**Computed elastic constant C11 and density for a set of crystals that contain nitrogen**

Calculated values of elastic constant C11 and density are reported here for 15 crystals that contain nitrogen. They were obtained with MACE at the MACE-MPA-0 level.

```
crystal     structure  C11 (GPa)  density (g/cm³)
MgVN2            P3m1      225.8              4.1
GaB2PN2         I-4m2      312.5              4.3
MgZrN2           P3m1      279.9              4.6
Ba6SiTeN2       P-6m2       52.5              5.2
Ti3InN4         Pm-3m      447.5              6.2
TiSnN2           R-3m      237.7              6.2
ZrVN2           P-6m2      376.2              6.8
Zr5CN4           I4/m      463.0              7.0
Li2HfN2         P-3m1      364.6              7.3
TiMo3N4          R-3m      440.8              7.9
Zr3HfN4         Pm-3m      493.6              8.7
Hf5GeN8         F-43m      305.2             10.0
ZrHf2Nb2N5       R-3m      420.9             10.2
HfWMo2N4         P3m1      513.7             12.0
Ta4NbVC2N4       P3m1      552.1             12.2
```

The density ranges from 4.1 g/cm³ for MgVN2 to 12.2 g/cm³ for Ta4NbVC2N4. There is a broad tendency for the density to increase with the elastic constant C11: entries with a higher elastic constant C11 mostly show a higher density. Ti3InN4 and Hf5GeN8 provide a counterexample. The elastic constant C11 of Ti3InN4 is higher (447.5 GPa against 305.2 GPa), but the density of Ti3InN4 is lower (6.2 g/cm³ against 10.0 g/cm³). Taking the 5 entries that contain hafnium separately, we obtain a mean density of 9.6 g/cm³, against 6.5 g/cm³ for the rest of the table.